Table: bulk modulus and minimum optical phonon frequency of crystals that contain silver

We calculated bulk modulus and minimum optical phonon frequency for 15 crystals that contain silver. The method was PBE and the program was GPAW 26.7.0. The results are collected in the table below.

| crystal | bulk modulus (GPa) | min. optical phonon at Γ (cm⁻¹) |
|---|---|---|
| VAg3 (Cu3Au type) | 94 | 103.81 |
| Cs2Ag2IBr5 (Fmm2) | 12 | 15.37 |
| Ag3Hg (Cu3Au type) | 82 | 76.23 |
| TiTl2AgF6 (Fm-3m) | 20 | -54.77 |
| Na3Ag2Cl5 (C2/m) | 30 | 40.98 |
| AgAu (P4/mmm) | 115 | 91.32 |
| AlAgSeS (I2_12_12_1) | 57 | 22.97 |
| NaAgS (Pnma) | 21 | 26.88 |
| SrAgSeCl (P4/nmm) | 38 | 34.79 |
| MgAg3 (Cu3Au type) | 78 | 96.20 |
| InAg3 (Cu3Au type) | 80 | 85.05 |
| SrAgHSe (P4/nmm) | 44 | 43.55 |
| CuAgCl2 (P4/mmm) | 48 | -97.03 |
| Sr2AgAuBi2 (P-6m2) | 39 | -26.10 |
| KTaAg2S4 (I-42m) | 33 | 29.10 |

Of all the crystals here, VAg3 has the highest minimum optical phonon frequency, with 103.81 cm⁻¹. The lowest minimum optical phonon frequency is found for CuAgCl2, with -97.03 cm⁻¹. Most crystals with a higher bulk modulus also have a higher minimum optical phonon frequency. This is a tendency, not a strict rule. Not every pair fits. Compare CuAgCl2 (bulk modulus 48 GPa, minimum optical phonon frequency -97.03 cm⁻¹) with Na3Ag2Cl5 (bulk modulus 30 GPa, minimum optical phonon frequency 40.98 cm⁻¹). The bulk modulus is higher for CuAgCl2, and yet the minimum optical phonon frequency is lower.

Look for negative numbers among the phonon frequencies. They stand for imaginary frequencies, which mean that this form of the structure is not stable. Not every crystal in this list is known to be makeable. Calculations like these do not settle that question, and some of the crystals exist only on paper.